### Nickel-doped crystals: gap between filled and empty levels and maximum atomic spin moment

Calculated with HSE06 in VASP, the gap between filled and empty levels and maximum atomic spin moment of 16 nickel-doped crystals are collected in the table below. All calculations start from structures relaxed with r2SCAN.

| crystal | crystal structure | defect | gap between filled and empty levels (eV) | max. spin moment of an atom (μB) |
|---|---|---|---|---|
| CaF2 | fluorite | Ni-doped, cell of 24 atoms | 4.206 | 1.86 |
| Ga4CdO7 | C2/c | Ni-doped, cell of 24 atoms | 3.104 | 2.06 |
| GaN | wurtzite | Ni-doped, cell of 36 atoms | 2.222 | 1.89 |
| MgZnO2 | P3m1 | Ni-doped, cell of 36 atoms | 2.152 | 1.72 |
| Al2O3 | R-3c | Ni-doped, cell of 70 atoms | 1.617 | 0.96 |
| ZnO | zinc blende | Ni-doped, cell of 54 atoms | 1.381 | 1.72 |
| SnS | Pnma | Ni-doped, cell of 32 atoms | 1.189 | 1.48 |
| ZnS | zinc blende | Ni-doped, cell of 32 atoms | 1.070 | 1.50 |
| SiS2 | I-42d | Ni-doped, cell of 24 atoms | 0.997 | 1.13 |
| AlAs | zinc blende | Ni-doped, cell of 32 atoms | 0.752 | 1.44 |
| Cu2ZnSnSe4 | I-4 | Ni-doped, cell of 32 atoms | 0.581 | 0.95 |
| Cu2ZnSnS4 | I-4 | Ni-doped, cell of 40 atoms | 0.000 | 1.52 |
| GaSb | zinc blende | Ni-doped, cell of 32 atoms | 0.000 | 0.88 |
| InGeSbTe4 | – | Ni-doped, sheet, cell of 28 atoms | 0.000 | 1.13 |
| LiNbO3 | R-3 | Ni-doped, cell of 40 atoms | 0.000 | 1.58 |
| CuCSN | R3m | Ni-doped, cell of 32 atoms | 0.000 | 0.85 |

Gap between filled and empty levels and maximum atomic spin moment tend to rise together here: a larger maximum atomic spin moment mostly comes with a larger gap between filled and empty levels. Against the tendency, Ni-doped LiNbO3 has a larger maximum atomic spin moment than Ni-doped Al2O3 (1.58 μB against 0.96 μB) and still a gap between filled and empty levels that is smaller, 0.000 eV against 1.617 eV.

The maximum atomic spin moment of Ni-doped CaF2 is 1.86 μB, close to the 1.89 μB of Ni-doped GaN, yet the gap between filled and empty levels is 4.206 eV against 2.222 eV. The 3 crystals that contain copper have a mean gap between filled and empty levels of 0.194 eV, the others one of 1.438 eV.